## How antimony-doped crystals that contain oxygen compare: change in volume per atom, distance to the site's neighbours and substitution energy

Below are calculated change in volume per atom, distance to the site's neighbours and substitution energy for 15 antimony-doped crystals that contain oxygen. The calculations used PET-OMat-S and ran in UPET 0.3.1.

| crystal | crystal structure | defect | change in volume (%) | mean distance to neighbours (Å) | substitution energy (eV) |
|---|---|---|---|---|---|
| MgZnO2 | R-3m | Sb-doped, −1.6% biaxial strain in the (0001) plane, cell of 28 atoms | 3.79 | 2.2883 | 7.467 |
| MgAlGaO4 | Imma | Sb-doped, cell of 28 atoms | 5.11 | 2.1982 | 6.751 |
| SiGeO4 | P-42_1m | Sb-doped, cell of 24 atoms | 7.12 | 1.9947 | 5.722 |
| SrSiO3 | cubic perovskite | Sb-doped, cell of 40 atoms | 6.11 | 2.0505 | 4.910 |
| InGaZnO4 | R3m | Sb-doped, cell of 28 atoms | 4.61 | 2.1925 | 2.529 |
| Si3Se2O4 | C2 | Sb-doped, cell of 27 atoms | 2.00 | 1.9868 | 2.517 |
| SnSiO4 | Cmmm | Sb-doped, cell of 24 atoms | 0.51 | 2.0553 | 1.890 |
| In2Ge2O7 | C2/m | Sb-doped, cell of 33 atoms | 2.34 | 1.9288 | 1.830 |
| SiSn3O8 | Cmmm | Sb-doped, cell of 24 atoms | 0.75 | 2.0608 | 1.512 |
| GeSn3O8 | P2 | Sb-doped, cell of 24 atoms | 1.19 | 2.0335 | 1.267 |
| ZrTi2Pb3O9 | P4mm | Sb-doped, cell of 30 atoms | -1.90 | 2.1856 | 1.155 |
| CdSnO3 | R32 | Sb-doped, cell of 30 atoms | 0.65 | 2.0700 | 0.864 |
| CdGeO3 | R-3c | Sb-doped, cell of 40 atoms | 2.55 | 2.0195 | 0.850 |
| Sr4SnO6 | R-3c | Sb-doped, cell of 44 atoms | 0.26 | 2.0504 | 0.608 |
| Ti3PbO7 | P2_1/m | Sb-doped, cell of 44 atoms | -1.08 | 2.3030 | 0.473 |

At the top for substitution energy stands Sb-doped MgZnO2, with 7.467 eV. At the bottom stands Sb-doped Ti3PbO7, with 0.473 eV. There is a clear trend. A larger change in volume per atom tends to come with a higher substitution energy. A few crystals may break it. Sb-doped CdGeO3 and Sb-doped SnSiO4 go against the trend. The change in volume per atom is 2.55 % for Sb-doped CdGeO3 and 0.51 % for Sb-doped SnSiO4. But the substitution energy is 0.850 eV for Sb-doped CdGeO3 and 1.890 eV for Sb-doped SnSiO4, so it is lower for Sb-doped CdGeO3. The same happens with Sb-doped SrSiO3 and Sb-doped MgZnO2. Of the two, Sb-doped SrSiO3 has the larger change in volume per atom (6.11 % against 3.79 %). Its substitution energy, though, is lower: 4.910 eV against 7.467 eV. The 5 crystals that contain tin have a mean substitution energy of 1.228 eV. The others average 3.420 eV.

These are neutral defects. The energies count atoms as coming from, or going to, the pure elements.